Crystals of space group P-1: density and mean nearest-neighbour distance

This table lists the density and mean nearest-neighbour distance of 11 crystals of space group P-1, which I calculated with PET-OMAD-S in UPET 0.3.1. The column with the mean atomic mass comes from the formulas, not from the calculations.

\begin{tabular}{lrrr}
\hline
crystal & density (g/cm³) & mean nearest-neighbour distance (Å) & mean atomic mass (u) \\
\hline
Na4GeO4 & 3.086 & 2.024 & 25 \\
Al2SiO5 & 3.636 & 1.725 & 20 \\
RuP4 & 4.878 & 2.213 & 45 \\
Rh2SbSe8 & 6.889 & 2.497 & 87 \\
RuAs4 & 7.087 & 2.431 & 80 \\
TaVSe5 & 7.147 & 2.441 & 90 \\
RuSb4 & 7.776 & 2.622 & 118 \\
TaNb2WO8 & 8.168 & 1.995 & 57 \\
Pd2PtSnTe4 & 8.992 & 2.638 & 130 \\
Hf4ZnAl2Ga4Ag & 10.191 & 2.716 & 102 \\
ZrHfPb4 & 12.303 & 3.065 & 183 \\
\hline
\end{tabular}

Most crystals with a larger mean nearest-neighbour distance also come out with a higher mean atomic mass. Against this tendency, the mean atomic mass of Na4GeO4 (25 u) is lower than that of TaNb2WO8 (57 u), although Na4GeO4 has a larger mean nearest-neighbour distance (2.024 Å against 1.995 Å).